## Band gap, electron affinity and ionisation energy of single layers

For 10 single layers, the band gap, electron affinity and ionisation energy were calculated with TPSS, using VASP 6.6.1. The values are given in the table below. All calculations were performed on structures previously relaxed with PBEsol.

```
crystal   band gap (eV)  electron affinity (eV)  ionisation energy (eV)
InCl                2.8                    2.36                    5.17
Hf4Se3S5            0.7                    5.17                    5.92
Hf2Se3S             0.6                    5.07                    5.67
WMoS2O2             1.3                    4.28                    5.56
PtSnSe4             1.0                    4.56                    5.51
As2Se3              0.8                    4.32                    5.15
InBr                2.4                    2.50                    4.92
Hf4SeS7             1.1                    5.17                    6.24
InI                 2.1                    2.56                    4.66
HfSe2               0.6                    4.98                    5.53
```

The 3 crystals that contain indium have a mean electron affinity of 2.47 eV, the others one of 4.79 eV. For most entries, a larger electron affinity is accompanied by a higher ionisation energy.

This does not hold for PtSnSe4 and WMoS2O2. The electron affinity of PtSnSe4 is larger (4.56 eV against 4.28 eV), but its ionisation energy is lower (5.51 eV against 5.56 eV). Another deviation is observed for InI relative to InCl. The electron affinity of InI is larger (2.56 eV versus 2.36 eV), whereas the ionisation energy of InI, at 4.66 eV, is lower than that of InCl, at 5.17 eV.